# Crystals that contain tin: formation energy and density of states at the Fermi level

We calculated the formation energy and density of states at the Fermi level of 13 crystals that contain tin with PBE, using the unnamed code. The results are collected in the table.

```
crystal,structure,formation energy (eV/atom),DOS at the Fermi level (states/eV per atom)
Si2Ge3Sn3,Cm,0.1577,0.0
HfSiSnC,P3m1,0.5930,0.7
Sn3C,P3m1,0.5431,0.6
CoCu5Sn2,Pmm2,0.0617,0.6
Cu5AgSn2,Pmm2,0.0315,0.3
ZrSiSnC,P3m1,0.5422,0.6
GeSn3,P3m1,0.0533,0.1
CrSn2,P6_422,0.3716,0.8
Al4SnC2,R3m,0.0769,0.2
Fe2NiSn,Ama2,-0.0005,0.8
Ti2NiSn,Ama2,-0.2632,0.9
Ni6Sn2C,P-62m,0.0509,0.3
SiSn3,P3m1,0.1323,0.1
```

At the top of the range for density of states at the Fermi level was Ti2NiSn with 0.9 states/eV per atom. At the bottom was Si2Ge3Sn3 with 0.0 states/eV per atom. Across the table, the formation energy gave no clear indication of the density of states at the Fermi level. For the 3 crystals that contain nickel, the mean density of states at the Fermi level came to 0.7 states/eV per atom, compared with 0.4 states/eV per atom for the others.